Worked example on crystals of space group I-42d: transverse speed of sound, elastic constant C33 and effective hole mass

The values in the table were not taken from experiment but calculated with PBEsol in the unnamed code: they gave the transverse speed of sound, elastic constant C33 and effective hole mass of 14 crystals of space group I-42d.

```
crystal     transverse speed of sound (km/s)  C33 (GPa)  hole mass (mₑ)
BeGeN2                                   5.4     343.07             0.5
AgPN2                                    3.6     274.01             1.3
Hf2InPt2Sb                               2.3     221.72             0.4
MgGeN2                                   4.2     175.93             0.5
Mg2ZrO4                                  2.8      98.41             1.7
Zn2TeSe                                  2.2      79.15             0.2
MgSiP2                                   3.7      78.14             0.3
MgHgS2                                   1.8      73.75             0.5
LiAlS2                                   3.2      62.86             0.7
LiInS2                                   2.2      57.43             0.6
LiGaTe2                                  1.6      41.68             0.3
LiInTe2                                  1.5      38.29             0.3
NaGaS2                                   2.0      30.15             0.6
NaInS2                                   1.7      24.37             0.6
```

As a rule, though not without exceptions, the crystals with the higher transverse speed of sound were also those with the higher elastic constant C33. Comparing MgSiP2 with Hf2InPt2Sb gave a counterexample. The transverse speed of sound of MgSiP2, 3.7 km/s, was higher than that of Hf2InPt2Sb, 2.3 km/s, whereas its elastic constant C33, 78.14 GPa, was lower than the 221.72 GPa found for Hf2InPt2Sb. In this set, the elastic constant C33 ranged from 24.37 GPa for NaInS2 to 343.07 GPa for BeGeN2. Taking only the 3 crystals that contain nitrogen, we obtained a mean elastic constant C33 of 264.34 GPa, compared with 73.27 GPa for all others.